The table below lists the longitudinal speed of sound and elastic constant C13 of 15 crystals that contain potassium. I calculate all values with MACE-MPA-0 in MACE.

```
crystal	structure	longitudinal speed of sound (km/s)	C13 (GPa)
KLaTiRuO6	P4/mmm	6.93	128
KYSn2O6	P4/mmm	6.89	91
K2La2Si3O10	I4/mmm	6.66	71
KYCo2O6	P4/mmm	6.54	126
KYHf2O6	P4/mmm	6.30	96
KLaHf2O6	P4/mmm	6.25	105
KC	I4_1/acd	5.58	22
KLi2CuO2	I4mm	4.75	31
KMg9Co2	P6/mmm	4.32	23
KInS2	I4/mcm	3.53	4
K2Ca2BiAs	P4mm	3.43	16
KDyTe2	R-3m	3.15	18
Rb2K2Br2O	I4/mmm	2.90	8
K5Sr2Bi3	I4/mmm	2.59	9
KHgAs3O6	R3	2.58	17
```

Of all the crystals here, KLaTiRuO6 comes out with the highest elastic constant C13 (128 GPa), while KInS2 has the lowest (4 GPa). On the whole, the longitudinal speed of sound rises with the elastic constant C13: where the elastic constant C13 is higher, the longitudinal speed of sound tends to be higher too. Compare KHgAs3O6 with KInS2. The elastic constant C13 is 17 GPa for KHgAs3O6 and 4 GPa for KInS2. The longitudinal speed of sound is 2.58 km/s and 3.53 km/s. So KHgAs3O6 has the higher elastic constant C13 and yet the lower longitudinal speed of sound. The crystals that contain yttrium (3 of them) have a mean elastic constant C13 of 104 GPa, the others one of 38 GPa.